For 10 crystals of two elements, the volumes per atom were calculated with PBE using VASP 6.6.1. The results are collected in the following table. The mean atomic mass is not a product of the calculations. It is fixed by the chemical formula.

\begin{tabular}{lrrr}
\hline
crystal & structure & mean atomic mass (u) & volume per atom (Å³) \\
\hline
B4C3 & P6\_3/m & 11.3 & 7.9 \\
CuH8 & C2 & 8.0 & 9.9 \\
SiC5 & P6\_3/mcm & 14.7 & 11.0 \\
CuO & Pmma & 39.8 & 11.2 \\
ZrC & rock salt & 51.6 & 13.1 \\
BeS & wurtzite & 20.5 & 14.5 \\
Ti2Ta & Immm & 92.2 & 18.1 \\
BeSe5 & P4/mmm & 67.3 & 19.8 \\
Cd5Se & R-3m & 106.8 & 25.7 \\
Ba3Mo & Fm-3m & 127.0 & 37.9 \\
\hline
\end{tabular}

There is a general tendency for the mean atomic mass to be higher in crystals whose volume per atom is larger. Comparing CuH8 with B4C3 gives a counterexample. The volume per atom is larger for CuH8 (9.9 Å³ against 7.9 Å³), while the mean atomic mass is lower (8.0 u against 11.3 u). The mean volume per atom is 10.7 Å³ among the 3 crystals that contain carbon and 19.6 Å³ among those that do not.

Measured volumes are generally slightly smaller than those from PBE, and measured densities correspondingly slightly higher.